**Calculated Debye temperature, elastic constant C44 and maximum zone-centre phonon frequency without LO shift of crystals of two elements**

Below are the Debye temperature, elastic constant C44 and maximum zone-centre phonon frequency without LO shift of 8 crystals of two elements. All values come from calculations with MACE-MPA-0 in MACE 0.3.16.

```
crystal	structure	elastic Debye temperature (K)	C44 (GPa)	max. phonon at Γ, no LO shift (cm⁻¹)
CuAu	P4/mmm	207.81	65.02	186
Ni2Ir7	P-31m	412.94	149.04	196
MgTe	wurtzite	187.10	10.37	241
CoCu	R-3m	434.83	61.85	251
LuMg2	cubic Laves	252.90	27.88	304
Mg2Hf	cubic Laves	303.59	37.86	383
AlP	zinc blende	529.05	62.96	417
SnC7	P-43m	792.19	167.18	1023
```

The maximum zone-centre phonon frequency without LO shift ranges from 186 cm⁻¹ for CuAu to 1023 cm⁻¹ for SnC7. On the whole, the Debye temperature and the maximum zone-centre phonon frequency without LO shift rise together: where the Debye temperature is higher, the maximum zone-centre phonon frequency without LO shift is mostly higher too. Compare Ni2Ir7 with LuMg2: the Debye temperature is higher for Ni2Ir7 (412.94 K) than for LuMg2 (252.90 K), while the maximum zone-centre phonon frequency without LO shift of Ni2Ir7 (196 cm⁻¹) is lower than that of LuMg2 (304 cm⁻¹). This is an exception to the tendency. CoCu and Mg2Hf also go against the tendency. The Debye temperature of CoCu is higher, 434.83 K compared with 303.59 K, but its maximum zone-centre phonon frequency without LO shift is lower, with 251 cm⁻¹ against 383 cm⁻¹ for Mg2Hf.